## Crystals that contain ruthenium compared by shear modulus, density and Debye temperature

The table below lists the shear modulus, density and Debye temperature of 9 crystals that contain ruthenium, all calculated with PET-MAD-S 1.6 in UPET.

```
crystal            shear modulus (GPa)  density (g/cm³)  elastic Debye temperature (K)
Ru2SiGe (Heusler)               120.57              9.7                            497
Al4RuOs (P2_1/c)                102.53              7.9                            494
PtRu2W (Amm2)                   160.44             16.7                            421
NbIrRu2 (P4/mmm)                129.15             13.8                            415
Zr2RuB (P6_3/mmc)                61.57              7.4                            377
Nb4Ru2CN (P-3m1)                 61.70              9.1                            366
RuSb2 (Pnnm)                     83.51              8.8                            363
VRuGe (P-6m2)                    46.57              8.9                            320
PaInRu2 (Heusler)                49.35             12.6                            253
```

No crystal in the table exceeds PtRu2W in shear modulus (160.44 GPa), and none falls below VRuGe (46.57 GPa). In most cases, the crystal with the higher Debye temperature also has the higher shear modulus. The tendency does not hold for Ru2SiGe and PtRu2W. The Debye temperature of Ru2SiGe is higher, 497 K against 421 K, but its shear modulus, 120.57 GPa, is lower than that of PtRu2W, 160.44 GPa. One more exception: the Debye temperature is higher for Al4RuOs (494 K) than for NbIrRu2 (415 K), but the shear modulus of Al4RuOs, 102.53 GPa, is lower than the 129.15 GPa found for NbIrRu2.